## Table of bulk modulus, lattice parameter a, shear modulus and minimum optical phonon frequency for crystals of space group P2

The bulk modulus, lattice parameter a, shear modulus and minimum optical phonon frequency in this table rest on calculations with SevenNet-l3i5+D3(BJ) in SevenNet 0.13.0 and cover 13 crystals of space group P2.

```
crystal    bulk modulus (GPa)  a (Å)  shear modulus (GPa)  min. optical phonon at Γ (cm⁻¹)
ZrHfCl4F4                  10   5.62                  4.9                             36.0
ZrHfI4Cl4                  10   6.57                  4.7                             23.4
ScNbCl8                    11   6.16                  6.7                             42.6
ScVCl8                     11   6.00                  5.2                             42.5
HfTiBr8                    12   6.42                  5.6                             26.1
ScTaCl8                    12   6.16                  7.0                             43.4
HfTiI8                     13   6.88                  6.5                             26.2
HfTiCl8                    14   6.05                  7.9                             44.0
HfTiF8                     15   4.95                  9.2                             52.3
TiSiO4                     16   5.75                 16.7                             30.8
LaScTa2O8                 135   5.11                 51.1                             52.9
LaYTa2O8                  139   5.22                 63.4                            105.7
ScTa2AlO8                 196   4.67                 78.0                            103.6
```

At 6.88 Å, the lattice parameter a of HfTiI8 is the largest in the table. The smallest lattice parameter a belongs to ScTa2AlO8, with 4.67 Å. Crystals with a larger lattice parameter a tend to have a lower minimum optical phonon frequency, though not in every case.

One exception involves ScTaCl8 and TiSiO4. The lattice parameter a of ScTaCl8 (6.16 Å) exceeds that of TiSiO4 (5.75 Å), while its minimum optical phonon frequency (43.4 cm⁻¹) is higher than that of TiSiO4 (30.8 cm⁻¹). The 4 crystals that contain oxygen have a mean lattice parameter a of 5.19 Å, the others a mean of 6.09 Å.